Below are 12 films that contain tin with their ionisation energy, band gap and electron affinity, each calculated with LDA using CP2K. We took the structures as relaxed with r2SCAN and did not relax them again.

```
crystal            crystal structure              film  ionisation energy (eV)  band gap (eV)  electron affinity (eV)
SiSn(100)                       Imm2   4.2 Å, H-capped                     5.0           1.84                    3.14
Si3GeSn2(100)                   Imm2   8.2 Å, H-capped                     4.4           0.68                    3.72
Ge3Sn(10-10)                   P-3m1  14.4 Å, H-capped                     4.0           0.16                    3.79
Sn2Pb3Se4S(11-20)                R3m             8.5 Å                     4.7           0.87                    3.82
Si3Sn(100)                      P2/m  22.8 Å, H-capped                     4.4           0.31                    4.05
Cs2SnCl6(111)                  Fm-3m             6.0 Å                     6.9           2.80                    4.12
MgSnAs2(110)                   I-42d             8.6 Å                     5.3           0.87                    4.41
GeSn5C4(11-20)                   R3m             3.7 Å                     5.2           0.76                    4.41
Cu2SnTe3(100)                   Imm2             4.3 Å                     4.8           0.32                    4.44
SnSeS(110)                      Imma             5.3 Å                     5.7           0.77                    4.97
Cs2SnBr6(111)                  Fm-3m            12.5 Å                     6.5           1.46                    5.04
ZnSnO3(0001)                     R-3            18.7 Å                     7.2           1.61                    5.61
```

- The electron affinity is largest for ZnSnO3(0001), with 5.61 eV, and smallest for SiSn(100), with 3.14 eV.
- The electron affinity and the ionisation energy tend to move in the same direction here, so crystals with a larger electron affinity generally have a higher ionisation energy.
- Compare Si3Sn(100) and SiSn(100). The electron affinity is larger for Si3Sn(100) (4.05 eV against 3.14 eV), but the ionisation energy of Si3Sn(100) is lower (4.4 eV against 5.0 eV), contrary to the trend.
- Averaged over the 3 crystals that contain silicon, the electron affinity is 3.64 eV. For the rest of the table it is 4.51 eV.
- The electron affinity of Si3Sn(100) (4.05 eV) is close to that of Cs2SnCl6(111) (4.12 eV), yet their ionisation energy differs clearly, at 4.4 eV and 6.9 eV.